The ionisation energy, minimum direct gap, electron affinity and surface energy of films that contain tantalum

This table gives calculated values of the ionisation energy, minimum direct gap, electron affinity and surface energy for 13 films that contain tantalum, with every calculation done in VASP 6.6.1 at the PBE level.

| crystal | crystal structure | film | ionisation energy (eV) | minimum direct gap (eV) | electron affinity (eV) | surface energy (J/m²) |
|---|---|---|---|---|---|---|
| TaAgS3(110) | Cmcm | 9.9 Å | 5.6 | 0.521 | 5.34 | 0.7 |
| TaVO5(100) | Pmn2_1 | 9.4 Å | 6.6 | 1.713 | 4.96 | 0.6 |
| Ba2ScTaS6(11-20) | R-3 | 10.6 Å | 5.8 | 0.946 | 4.87 | 0.4 |
| TaBiO4(110) | I4_1/amd | 10.6 Å | 7.4 | 3.062 | 4.33 | 0.5 |
| LaTaSi2O8(100) | I-4m2 | 6.9 Å | 7.2 | 3.177 | 4.08 | 0.4 |
| LaTi2TaO8(100) | I-4m2 | 10.6 Å | 6.7 | 2.780 | 4.00 | 0.2 |
| YTaO4(100) | I-4m2 | 6.0 Å | 5.6 | 1.938 | 3.87 | 0.8 |
| LaTiTaO6(11-20) | P312 | 7.9 Å | 6.6 | 2.740 | 3.85 | 1.1 |
| NaTaO3(001) | Pnma | 8.3 Å | 6.1 | 2.297 | 3.80 | 1.1 |
| TaAlN2O(010) | Cc | 12.2 Å | 5.1 | 1.380 | 3.77 | 1.5 |
| LuTaO4(010) | Pc | 5.1 Å | 7.5 | 3.859 | 3.62 | 0.7 |
| TaNO(010) | P2_1/c | 7.6 Å | 3.3 | 0.689 | 2.60 | 3.0 |
| Ba2LaTaO6(010) | C2/m | 6.1 Å | 4.5 | 2.174 | 2.39 | 0.9 |

Crystals with a higher ionisation energy tend to have a larger minimum direct gap as well, although this is a general tendency and not a strict rule. When Ba2ScTaS6(11-20) and Ba2LaTaO6(010) are compared, the tendency is reversed: Ba2ScTaS6(11-20) has the higher ionisation energy, 5.8 eV against 4.5 eV, yet its minimum direct gap is smaller, 0.946 eV against 2.174 eV. Of all the crystals in the table, LuTaO4(010) has the largest minimum direct gap at 3.859 eV, while TaAgS3(110) has the smallest minimum direct gap at 0.521 eV. The mean minimum direct gap of the other crystals is 1.823 eV, while the 4 that contain lanthanum reach a mean of 2.718 eV.